Results for films that contain cobalt: net spin moment per atom, surface energy and work function

For 9 films that contain cobalt, the table gives the net spin moment per atom, surface energy and work function as calculated with r2SCAN in VASP 6.6.1.

| crystal | crystal structure | film | net moment per atom (μB) | surface energy (J/m²) | work function (eV) |
|---|---|---|---|---|---|
| Fe6Co5Ni(010) | Cmmm | 17.8 Å | 2.3 | 2.5 | 4.834 |
| CoPtO2(11-20) | R-3m | 4.2 Å | 0.3 | 1.8 | 4.797 |
| FeCo4Ni4(001) | I4/mmm | 6.9 Å | 1.5 | 2.5 | 4.616 |
| Ta5CoMo4(110) | P4/mmm | 6.8 Å | 0.1 | 2.8 | 4.751 |
| CoCuSn2(10-10) | P-3m1 | 3.4 Å | 0.4 | 0.9 | 4.539 |
| CoGe(001) | P2_13 | 6.9 Å | 0.4 | 1.2 | 4.479 |
| TaAlCo2(110) | Heusler | 6.2 Å | 0.3 | 2.7 | 4.574 |
| FeCo8Ni3(10-10) | P-31m | 3.7 Å | 1.8 | 2.5 | 4.341 |
| FeCo3(111) | Cu3Au type | 8.0 Å | 2.0 | 2.5 | 5.163 |

Between work function and net spin moment per atom, the values in the table reveal no clear connection. Among the crystals, 4 contain iron. Their net spin moments per atom average 1.9 μB, those of the others 0.3 μB.